**Volume per atom and density for a set of crystals of space group P-4m2 that contain nitrogen**

Listed below are 10 crystals of space group P-4m2 that contain nitrogen with their volume per atom and density. The values were calculated in VASP 6.6.1 at the PBE level. The column of mean atomic mass was derived from the formulas alone.

| crystal | mean atomic mass (u) | volume per atom (Å³) | density (g/cm³) |
|---|---|---|---|
| Al2BN3 | 18 | 9.1 | 3.2 |
| Na3LaN2 | 39 | 19.6 | 3.3 |
| B3N2Cl | 16 | 7.9 | 3.4 |
| Ca3Zr2N | 53 | 24.1 | 3.6 |
| Al2GaN3 | 28 | 11.3 | 4.1 |
| Ga4P3N | 48 | 18.3 | 4.4 |
| Ga2PN | 46 | 15.9 | 4.8 |
| Ga4PN3 | 44 | 13.7 | 5.3 |
| Ga3InN4 | 48 | 12.7 | 6.2 |
| Zn2Sn5N | 92 | 23.3 | 6.6 |

Where the density was higher, the mean atomic mass was usually higher too. One counterexample was Ga4PN3, whose density of 5.3 g/cm³ was higher than that of Ca3Zr2N, at 3.6 g/cm³. Its mean atomic mass, 44 u, was nevertheless lower than the 53 u found for Ca3Zr2N. The atoms of Ca3Zr2N were heavier than those of Ga4PN3, yet Ca3Zr2N was the less dense crystal. The reason was its larger volume per atom, 24.1 Å³ compared with 13.7 Å³. Of the crystals in the table, Zn2Sn5N had the highest density, at 6.6 g/cm³, and Al2BN3 the lowest, at 3.2 g/cm³.